Listed here are 7 point defects in crystals that contain aluminium and their outward shift of the neighbours, maximum shift of a host atom and defect formation energy, each value calculated by MACE 0.3.16 with MACE-MPA-0.

```
crystal,crystal structure,defect,mean outward shift of neighbours (Å),max. shift of a host atom (Å),defect formation energy (eV)
AlBP2,R3m,"B vacancy, cell of 27 atoms",-0.31,1.72,-0.007
AlAs,I-4m2,"As vacancy, −1% biaxial strain in the (001) plane, cell of 31 atoms",-0.38,0.39,2.292
Al2B3N5,C2,"N vacancy (site 1 of 3), cell of 29 atoms",0.11,0.36,4.570
Al6GaBP8,P-42m,"P vacancy (next to 3 Al and 1 Ga), cell of 31 atoms",-0.29,0.38,3.004
AlInCu2O4,C2/m,"O vacancy (next to 2 Al, 1 Cu and 1 In), −0.5% biaxial strain in the (001) plane, cell of 31 atoms",-0.09,0.85,4.211
InAlN2,R-3m,"In vacancy, −0.5% biaxial strain in the (0001) plane, cell of 27 atoms",0.13,0.13,1.302
AlGaCu2S4,I-4,"Cu vacancy (site 2 of 2), cell of 31 atoms",-0.06,0.09,0.503
```

Outward shift of the neighbours tends to be smaller where maximum shift of a host atom is larger. Compare the B vacancy in AlBP2 and the As vacancy in AlAs. The B vacancy in AlBP2 has a larger maximum shift of a host atom (1.72 Å vs 0.39 Å), but its outward shift of the neighbours is larger: -0.31 Å vs -0.38 Å. Of all entries, the In vacancy in InAlN2 has the largest outward shift of the neighbours, 0.13 Å, and the As vacancy in AlAs the smallest outward shift of the neighbours, -0.38 Å.

All defects are neutral, with energies referred to atoms exchanged with the pure elements.